Crystals of space group Pm that contain sulfur: formation energy, mean nearest-neighbour distance and lattice parameter b

Listed here are 7 crystals of space group Pm that contain sulfur together with their formation energy, mean nearest-neighbour distance and lattice parameter b, each calculated with PW91 in SIESTA.

| crystal | formation energy (eV/atom) | mean nearest-neighbour distance (Å) | b (Å) |
|---|---|---|---|
| ZnCdHg2S4 | -0.54 | 2.48 | 4.14 |
| Cd2Hg2Te3S | -0.34 | 2.73 | 4.58 |
| Li2Sb2SeS3 | -0.69 | 2.60 | 5.66 |
| LiSbSeS | -0.68 | 2.63 | 5.68 |
| Li2Sb2Se3S | -0.66 | 2.67 | 5.70 |
| ZnHgS2O8 | -1.32 | 1.62 | 6.37 |
| ZnHgSeSO8 | -0.98 | 1.71 | 6.44 |

- Cd2Hg2Te3S shows the largest mean nearest-neighbour distance, 2.73 Å, whereas ZnHgS2O8 shows the smallest, 1.62 Å.
- On the whole, the mean nearest-neighbour distance is larger where the formation energy is higher, though the tendency is not strict.
- Comparing ZnCdHg2S4 with LiSbSeS gives a counterexample. The formation energy is higher for ZnCdHg2S4 (-0.54 eV/atom against -0.68 eV/atom), while the mean nearest-neighbour distance is smaller (2.48 Å against 2.63 Å).

Not all of the crystals considered need be obtainable in practice. Calculations of this kind do not decide the matter, and some exist only on paper.